**Crystals that contain arsenic: volume per atom, elastic constant C44, Debye temperature and shear modulus**

This memo covers 8 crystals that contain arsenic. Their volume per atom, elastic constant C44, Debye temperature and shear modulus were calculated with the unnamed code using r2SCAN, and the results are tabulated below.

```
crystal     structure  volume per atom (Å³)  C44 (GPa)  elastic Debye temperature (K)  shear modulus (GPa)
In3AsP2          P3m1                26.642       28.3                         282.94                 32.4
Ga3InAs4         P3m1                24.153       32.8                         313.40                 40.3
Y3Sc2InAs6       P3m1                23.023       45.0                         340.65                 47.5
Ga4SbAs2P       P-42m                23.537       57.0                         342.22                 45.3
AlGa2As3        I-4m2                22.800       59.2                         364.96                 46.7
Al5GaAs6         P31m                22.870       36.2                         389.24                 44.2
Ga2AsP           P3m1                21.465       46.6                         394.60                 52.5
AlGaBAs3         P3m1                19.798       49.8                         420.97                 55.4
```

The largest volume per atom belongs to In3AsP2 (26.642 Å³) and the smallest to AlGaBAs3 (19.798 Å³). A larger volume per atom tends to go with a lower Debye temperature, although not in every case. Compare Ga4SbAs2P with Y3Sc2InAs6: volume per atom 23.537 Å³ against 23.023 Å³, Debye temperature 342.22 K against 340.65 K. Here the larger volume per atom comes with a higher Debye temperature, contrary to the tendency. Splitting the table, the 3 crystals that contain indium give a mean volume per atom of 24.606 Å³ and the others 22.094 Å³. Whether each of these crystals can actually be prepared is not shown by such calculations, and some of them are purely hypothetical.